### Calculated maximum shift of a host atom, outward shift of the neighbours and defect formation energy of point defects in crystals that contain cadmium

Calculations with PET-OMat-S+D3(BJ) in UPET 0.3.1 were carried out for 7 point defects in crystals that contain cadmium, and the resulting maximum shift of a host atom, outward shift of the neighbours and defect formation energy are tabulated below.

| crystal | crystal structure | defect | max. shift of a host atom (Å) | mean outward shift of neighbours (Å) | defect formation energy (eV) |
|---|---|---|---|---|---|
| Cs4CdHgTe2 | R-3m | Hg-on-Cd antisite, −2% biaxial strain in the (0001) plane, cell of 32 atoms | 0.013 | 0.00 | -0.6 |
| Cd2TeSe | P3m1 | Cd-on-Te antisite, +1.5% biaxial strain in the (0001) plane, cell of 36 atoms | 0.128 | 0.12 | 2.8 |
| Cd2GeSnO6 | R3 | Sn-on-Ge antisite, cell of 40 atoms | 0.171 | 0.13 | 0.0 |
| ZnCd3Se2S2 | P3m1 | S vacancy (next to 1 Cd and 3 Zn), cell of 31 atoms | 0.954 | -0.04 | 3.0 |
| Cd6SeS5 | Cm | Cd vacancy (site 4 of 6), cell of 23 atoms | 0.376 | -0.22 | 3.7 |
| Zn5CdS6 | P3m1 | S vacancy (site 6 of 6), cell of 35 atoms | 0.684 | -0.31 | 4.0 |
| MgZn2CdTe2Se2 | Cmm2 | Zn vacancy, cell of 31 atoms | 0.387 | -0.22 | 2.4 |

At one end of the range lies the S vacancy in ZnCd3Se2S2, whose maximum shift of a host atom of 0.954 Å is the largest in the table. At the other end lies the Hg-on-Cd antisite in Cs4CdHgTe2, with 0.013 Å. A tendency can be seen in the table: where the maximum shift of a host atom is larger, the defect formation energy is usually higher too. Exceptions do occur. For the Sn-on-Ge antisite in Cd2GeSnO6, a maximum shift of a host atom of 0.171 Å is found together with a defect formation energy of 0.0 eV, and for the Cd-on-Te antisite in Cd2TeSe, a maximum shift of a host atom of 0.128 Å together with a defect formation energy of 2.8 eV. Thus the Sn-on-Ge antisite in Cd2GeSnO6 has the larger maximum shift of a host atom, but its defect formation energy is lower. Averaged over the 3 crystals that contain zinc, the maximum shift of a host atom comes to 0.675 Å, against 0.172 Å for the crystals that do not.

The defect energies are for neutral defects, with atoms exchanged with the pure elements.